### In-plane Young's modulus and density of states near the Fermi level for a set of single layers

For this exercise we computed the in-plane Young's modulus and density of states near the Fermi level of 12 single layers with r2SCAN, using VASP 6.6.1, and collected the results in the following table.

| crystal | in-plane Young's modulus (N/m) | DOS within 0.2 eV of the Fermi level (states/eV per atom) |
|---|---|---|
| RuO2 | 47.3 | 1.000 |
| TaSeS | 104.1 | 0.792 |
| PtSeS | 80.7 | 0.768 |
| TiCl2 | 45.1 | 0.739 |
| Nb2Se3S | 88.5 | 0.737 |
| TaTe2 | 60.2 | 0.698 |
| TiTeSe | 65.4 | 0.395 |
| HfTiTe4 | 47.6 | 0.331 |
| Re2SeS3 | 93.4 | 0.285 |
| ZrTe2 | 47.1 | 0.235 |
| MoTe2 | 82.1 | 0.154 |
| WTe2 | 91.5 | 0.115 |

The density of states near the Fermi level is highest for RuO2, at 1.000 states/eV per atom, and lowest for WTe2, at 0.115 states/eV per atom. A plot of the density of states near the Fermi level against the in-plane Young's modulus would show the points scattered without a clear trend. Averaged over the 6 crystals that contain tellurium, the density of states near the Fermi level comes to 0.321 states/eV per atom, compared with 0.720 states/eV per atom for the rest of the table. In in-plane Young's modulus, RuO2 and ZrTe2 hardly differ (47.3 N/m against 47.1 N/m). In density of states near the Fermi level, however, they do: 1.000 states/eV per atom for RuO2, 0.235 states/eV per atom for ZrTe2.